**A table of refractive index at 589 nm, onset of strong absorption and median optical transition energy for crystals of three elements**

We calculated the refractive index at 589 nm, onset of strong absorption and median optical transition energy of 9 crystals of three elements with r2SCAN (shifted to the HSEsol gap), using VASP 6.6.1, and collected the results in the table below. The mean atomic mass is not a calculated result. It follows from the formula.

| crystal | structure | refractive index at 589 nm | mean atomic mass (u) | onset of absorption above 10 per μm (eV) | median optical transition energy (eV) |
|---|---|---|---|---|---|
| TiGeO3 | cubic perovskite | 3.0 | 34 | 3.8 | 5.70 |
| AlCuS2 | Pmn2_1 | 2.7 | 39 | 3.3 | 6.98 |
| Mn3TeO6 | R-3 | 2.0 | 39 | 4.2 | 10.21 |
| ZrGeO3 | cubic perovskite | 2.8 | 42 | 3.3 | 5.56 |
| Mn3WO6 | R-3 | 2.6 | 44 | 2.6 | 7.10 |
| GeSnO3 | cubic perovskite | 2.6 | 48 | 3.9 | 5.67 |
| HfGeO3 | cubic perovskite | 2.8 | 60 | 3.3 | 5.68 |
| Mg2HgAs2 | P3m1 | 4.4 | 80 | 1.6 | 3.06 |
| Pb3Te2Se | I4/mmm | 6.6 | 159 | 1.6 | 2.48 |

Pb3Te2Se has the highest refractive index at 589 nm in the table, at 6.6. Mn3TeO6 has the lowest refractive index at 589 nm, at 2.0. As a rule, a higher refractive index at 589 nm comes with a lower median optical transition energy here, with some exceptions. TiGeO3 and GeSnO3 are an exception. TiGeO3 has a higher refractive index at 589 nm than GeSnO3 (3.0 and 2.6), but a higher median optical transition energy (5.70 eV and 5.67 eV). Averaged over the 6 crystals that contain oxygen, the refractive index at 589 nm is 2.6. For the others it is 4.6.